# Table of ionisation energy and mean nearest-neighbour distance for films that contain iodine

The ionisation energy and mean nearest-neighbour distance reported here for 10 films that contain iodine are calculated values. I obtained them with PBEsol, as implemented in SIESTA 5.4.2, and list them in the table.

| crystal | crystal structure | film | ionisation energy (eV) | mean nearest-neighbour distance (Å) |
|---|---|---|---|---|
| NaInI2(010) | – | 12 Å, Na at the surface | 3.96 | 3.18 |
| InI(010) | – | 12 Å, In at the surface | 4.44 | 3.23 |
| Cs2PtI2Br4(110) | – | 8 Å, I at the surface | 5.42 | 2.78 |
| Zn2PI(11-20) | P3m1 | 8.1 Å | 5.25 | 2.39 |
| CsTlICl(110) | P4mm | 10.2 Å | 4.75 | 3.14 |
| NaIO4(001) | I4_1/a | 11.7 Å | 7.92 | 1.94 |
| BaSrI2F2(11-20) | R-3m | 6.4 Å | 5.08 | 2.83 |
| KIO3(010) | P2_1/m | 9.6 Å | 6.62 | 2.03 |
| KInI2(010) | – | 12 Å, K at the surface | 3.31 | 3.34 |
| InTlI2(010) | – | 12 Å, Tl at the surface | 4.05 | 3.27 |

In this set, the ionisation energy is highest for NaIO4(001) and lowest for KInI2(010), at 7.92 eV and 3.31 eV respectively. As a rule, though not without exception, a crystal with a larger mean nearest-neighbour distance has a lower ionisation energy here. This does not hold for InI(010) and NaInI2(010). Although InI(010) has the larger mean nearest-neighbour distance (3.23 Å against 3.18 Å), its ionisation energy (4.44 eV) is higher than that of NaInI2(010) (3.96 eV). I find a mean ionisation energy of 3.94 eV for the 4 crystals that contain indium, and of 5.84 eV for the rest.